Below are the Poisson's ratio, lattice parameter a, Young's modulus and Debye temperature of 7 crystals of the CsCl type that contain rhodium, all calculated with MACE-MPA-0 in MACE.

```
crystal  Poisson's ratio   a (Å)  Young's modulus (GPa)  elastic Debye temperature (K)
ZrRh                0.41  3.3038                   87.2                          239.3
YRh                 0.34  3.4397                  105.0                          274.1
InRh                0.35  3.2380                  126.5                          273.0
MgRh                0.27  3.1343                  145.7                          384.8
FeRh                0.36  3.0165                  162.6                          349.2
MnRh                0.32  3.0476                  205.3                          399.2
AlRh                0.28  3.0010                  266.2                          502.4
```

Looking at lattice parameter a, YRh comes out highest at 3.4397 Å and AlRh lowest at 3.0010 Å. Where the lattice parameter a is larger, the Young's modulus tends to be lower. YRh doesn't follow this. Its lattice parameter a is larger than that of ZrRh (3.4397 Å against 3.3038 Å), yet its Young's modulus, 105.0 GPa, is higher than the 87.2 GPa of ZrRh. FeRh and AlRh have nearly the same lattice parameter a (3.0165 Å and 3.0010 Å), but clearly different values of the Young's modulus: 162.6 GPa against 266.2 GPa.